### Computed shear modulus, formation energy, Debye temperature and elastic constant C13 for a set of crystals of space group P-3m1 that contain sulfur

The following table contains calculated shear modulus, formation energy, Debye temperature and elastic constant C13 for 6 crystals of space group P-3m1 that contain sulfur. All calculations used WC and were run in SIESTA.

| crystal | shear modulus (GPa) | formation energy (eV/atom) | elastic Debye temperature (K) | C13 (GPa) |
|---|---|---|---|---|
| Cd2PbSe2S | 31 | -0.5703 | 239 | 55 |
| Sn3Te2S | 31 | -0.3837 | 242 | 40 |
| Mg3SO2 | 79 | -2.2023 | 719 | 53 |
| Pb3Te2S | 29 | -0.4658 | 198 | 40 |
| KTiS2 | 39 | -1.5729 | 431 | 39 |
| CsLi3S2 | 4 | -1.0689 | 158 | 6 |

The values of Debye temperature span the interval between 158 K, for CsLi3S2, and 719 K, for Mg3SO2. On the whole, the Debye temperature tends to be higher where the shear modulus is higher.